Tabulated minimum direct gap and ionisation energy of films with (100) faces

Listed below are 14 films with (100) faces together with their minimum direct gap and ionisation energy. These values were obtained from r2SCAN calculations in VASP. Prior to these calculations, all structures were relaxed with PBEsol.

```
crystal           crystal structure              film  minimum direct gap (eV)  ionisation energy (eV)
TeSe5(100)                       C2             5.3 Å                    1.061                     6.0
ZrGeO4(100)                   I-4m2             7.6 Å                    3.628                     6.9
Al4GaAs5(100)                   I-4             9.0 Å                    0.713                     5.1
Mg3Se2S(100)                  I-4m2             4.1 Å                    3.747                     6.4
In5As2P3(100)                 I-4m2             8.4 Å                    1.421                     5.3
Bi2Se2O(100)                 P4/nmm             8.1 Å                    1.163                     5.4
AlGaInBiSb4(100)                I-4            12.8 Å                    0.741                     5.1
SiGeSn(100)                    C2/m  12.4 Å, H-capped                    0.920                     4.5
Rb2CdCl4(100)                I4/mmm             7.8 Å                    4.203                     6.3
Mg3TeSeS(100)                  Imm2             8.5 Å                    2.758                     5.8
AlIn4As5(100)                 I-4m2             4.3 Å                    1.822                     5.3
YAgTe2(100)                 P-42_1m             6.9 Å                    1.657                     5.6
Zn3CdHgSe5(100)                Imm2             8.2 Å                    1.573                     5.7
LiBiTeSe(100)                Pmn2_1             4.4 Å                    1.483                     5.1
```

In general, crystals with a higher ionisation energy also have a larger minimum direct gap, although the relation is not strict. The tendency is not followed by TeSe5(100) and AlIn4As5(100). Here TeSe5(100) has the higher ionisation energy, 6.0 eV compared with 5.3 eV, while its minimum direct gap of 1.061 eV is smaller than the value of 1.822 eV for AlIn4As5(100). Averaged over the 3 crystals that contain aluminium, the ionisation energy is 5.2 eV. For the others, the average is 5.7 eV. Of the crystals in the table, ZrGeO4(100) has the highest ionisation energy, at 6.9 eV, and SiGeSn(100) has the lowest, at 4.5 eV.